The table that follows reports the substitution energy and distance to the site's neighbours of 17 point defects in crystals that contain barium, each calculated with r2SCAN in the unnamed code.

| crystal | crystal structure | defect | substitution energy (eV) | mean distance to neighbours (Å) |
|---|---|---|---|---|
| AcBa3 | P6_3/mmc | Y-doped, cell of 24 atoms | 0.437 | 4.16 |
| BaNbS3 | P6_3/mmc | Bi-doped, cell of 30 atoms | 3.094 | 2.75 |
| Ba2LaTaO6 | R-3 | Se-doped, cell of 30 atoms | 3.469 | 2.70 |
| BaZnSO | Cmcm | La-doped, cell of 32 atoms | 0.768 | 2.55 |
| Ba5Si3 | P4/ncc | Ga-doped, cell of 32 atoms | 0.347 | 2.49 |
| BaCu2As2 | I4/mmm | Al-doped, cell of 25 atoms | −0.844 | 2.49 |
| ThBaTe4 | C2/m | S-doped, cell of 36 atoms | −0.252 | 2.47 |
| Ba2IrO4 | I4/mmm | Se-doped, cell of 35 atoms | 2.958 | 2.43 |
| Ba4Se3S5 | P1 | As-doped, cell of 36 atoms | 1.606 | 2.37 |
| BaAl2Se2S2 | Cccm | P-doped, cell of 28 atoms | 3.015 | 2.35 |
| BaRuO3 | P6_3/mmc | S-doped, cell of 30 atoms | 3.108 | 2.27 |
| Ba2LaSbO6 | R-3 | Zn-doped, cell of 40 atoms | 7.744 | 2.23 |
| Ba2LaRuO6 | R-3 | F-doped, cell of 30 atoms | −1.280 | 2.17 |
| Ba2TiRuO6 | Fm-3m | Zr-doped, cell of 40 atoms | −0.781 | 2.07 |
| BaMgF4 | Cmc2_1 | Cu-doped, cell of 24 atoms | 5.939 | 2.04 |
| BaCu2O2 | I4_1/amd | Co-doped, cell of 30 atoms | 0.297 | 1.81 |
| BaO2 | I4/mmm | B-doped, cell of 24 atoms | 3.028 | 1.29 |

Sorting the crystals by distance to the site's neighbours brings no visible order to their substitution energy. The distance to the site's neighbours of S-doped BaRuO3 (2.27 Å) is close to that of Zn-doped Ba2LaSbO6 (2.23 Å), whereas their substitution energy is clearly different (3.108 eV and 7.744 eV). The highest substitution energy in the table belongs to Zn-doped Ba2LaSbO6 (7.744 eV), and the lowest belongs to F-doped Ba2LaRuO6 (−1.280 eV). The defect energies are for neutral defects, where atoms are exchanged with the pure elements.